**Substitution energy and distance to the site's neighbours of point defects in crystals that contain zirconium**

Here we list 16 point defects in crystals that contain zirconium together with their substitution energy and distance to the site's neighbours. The values are results of r2SCAN calculations that we run in the unnamed plane-wave code.

| crystal | crystal structure | defect | substitution energy (eV) | mean distance to neighbours (Å) |
|---|---|---|---|---|
| ZrHf3Mo2N6 | R3 | Na-doped, cell of 48 atoms | 1.42 | 2.37 |
| ZrHfC2 | R-3m | Ge-doped, cell of 64 atoms | 3.13 | 2.50 |
| ZrTi2N3 | I4/mmm | Hf-doped, cell of 30 atoms | 0.00 | 2.21 |
| ZrHfSbAs | P6_3mc | Ti-doped, cell of 32 atoms | 0.72 | 2.76 |
| ZrV2 | cubic Laves | Ru-doped, cell of 24 atoms | −2.46 | 2.54 |
| ZrHf2CN2 | P3m1 | Ti-doped, cell of 24 atoms | 0.28 | 2.27 |
| ZrTi4N5 | C2/m | Mo-doped, cell of 30 atoms | 3.04 | 2.21 |
| ZrTiH2 | Pmmm | Hf-doped, cell of 32 atoms | −0.10 | 1.99 |
| ZrHfC | Pmn2_1 | Mo-doped, cell of 24 atoms | 0.82 | 2.17 |
| ZrHf3O8 | P2/m | N-doped, cell of 24 atoms | 5.44 | 2.16 |
| ZrB2 | P6/mmm | V-doped, cell of 24 atoms | 1.78 | 2.48 |
| Zr2TaNb5N5 | Pmm2 | Sn-doped, cell of 26 atoms | 3.96 | 2.33 |
| Zr3HfO8 | I-42m | Ta-doped, cell of 48 atoms | 3.42 | 2.00 |
| Zr3Co2Ni2Si5 | Pmm2 | Ru-doped, cell of 24 atoms | −0.41 | 2.58 |
| Zr5Al2C3 | R-3m | Ti-doped, cell of 30 atoms | 0.18 | 2.17 |
| ZrHf3Ti2N6 | C2/m | Ru-doped, cell of 24 atoms | 4.63 | 2.23 |

The distance to the site's neighbours does not follow the substitution energy in any clear way here. N-doped ZrHf3O8 shows the highest substitution energy in the table, at 5.44 eV, while Ru-doped ZrV2 has the lowest, at −2.46 eV.

Each defect is neutral, and its energy counts atoms exchanged with the pure elements.